## Calculated gap between filled and empty levels and maximum atomic spin moment for tungsten-doped crystals

The table lists gap between filled and empty levels and maximum atomic spin moment for 13 tungsten-doped crystals, all calculated at the r2SCAN+rVV10 level with the unnamed code.

```
crystal   crystal structure                     defect  gap between filled and empty levels (eV)  max. spin moment of an atom (μB)
HfSiO4             I4_1/amd  W-doped, cell of 48 atoms                                      1.26                             0.826
LaVO4                P2_1/c  W-doped, cell of 24 atoms                                      0.58                             0.698
GeBi2Te4               R-3m  W-doped, cell of 28 atoms                                      0.39                             2.107
ZnSnP2                I-42d  W-doped, cell of 32 atoms                                      0.38                             1.036
SiC                  P6_3mc  W-doped, cell of 32 atoms                                      0.27                             0.903
SnS2              CdI2 type  W-doped, cell of 27 atoms                                      0.18                             1.105
GeSb2Te4                R3m  W-doped, cell of 28 atoms                                      0.17                             1.985
InGaZnO4                R3m  W-doped, cell of 28 atoms                                      0.00                             1.636
InSe               P6_3/mmc  W-doped, cell of 32 atoms                                      0.00                             1.457
CuInS2                I-42d  W-doped, cell of 40 atoms                                      0.00                             0.598
BiVO4                I4_1/a  W-doped, cell of 24 atoms                                      0.00                             0.361
ZrS2              CdI2 type  W-doped, cell of 27 atoms                                      0.00                             1.105
InCuSe2               I-42d  W-doped, cell of 40 atoms                                      0.00                             0.685
```

Splitting the table, the 4 crystals that contain indium give a mean gap between filled and empty levels of 0.00 eV, and the remaining ones 0.36 eV. No clear relation between gap between filled and empty levels and maximum atomic spin moment shows up in this table.